### Calculated mean nearest-neighbour distance, effective hole mass, effective electron mass and band gap for crystals of space group C2

Calculations with PBEsol, performed in VASP, provide the mean nearest-neighbour distance, effective hole mass, effective electron mass and band gap of the 15 crystals of space group C2 tabulated below.

```
crystal        mean nearest-neighbour distance (Å)  hole mass (mₑ)  electron mass (mₑ)  band gap (eV)
Mg2Ge2Sb3As                                   2.57             0.1               0.041            0.3
Mg2Ag4SiGeTe8                                 2.64             0.2               0.082            0.4
AlGaCu2Te2Se2                                 2.45             0.2               0.065            0.4
Ge3Sn3N8                                      1.89             1.5               0.124            0.6
Zn2Cu4SiGeS8                                  2.23             0.5               0.196            0.9
Al3InHg2Se8                                   2.46             0.3               0.136            1.2
Y4N3F3                                        2.24             2.3               0.572            1.6
Sc4N3F3                                       2.07             2.5               1.842            1.9
NaCuH2Se2                                     1.86             1.1               0.411            1.9
Li2Ga2TeSe3                                   2.47             0.4               0.229            2.0
WSnO5                                         1.90             3.0               1.205            2.3
Si2Se3S                                       2.22             0.9               0.470            2.3
Li2Ga2TeS3                                    2.36             0.5               0.320            2.5
MgAl2Se2S2                                    2.33             1.2               0.496            2.8
GeSn3F8                                       2.07             1.8               0.716            3.2
```

The effective hole mass and the effective electron mass show a broad tendency to go together. Crystals with a larger effective hole mass mostly also have a larger effective electron mass. A counterexample is provided by Ge3Sn3N8 and Li2Ga2TeS3. The former has the larger effective hole mass, 1.5 mₑ as opposed to 0.5 mₑ, but the smaller effective electron mass, 0.124 mₑ as opposed to 0.320 mₑ.

Taken as a group, the 3 crystals that contain fluorine have a mean effective electron mass of 1.043 mₑ, against 0.315 mₑ for the rest of the table. Among the entries, Sc4N3F3 has the largest effective electron mass, at 1.842 mₑ, and Mg2Ge2Sb3As has the smallest effective electron mass, at 0.041 mₑ.

It is usual for PBEsol to give band gaps below those found by measurement.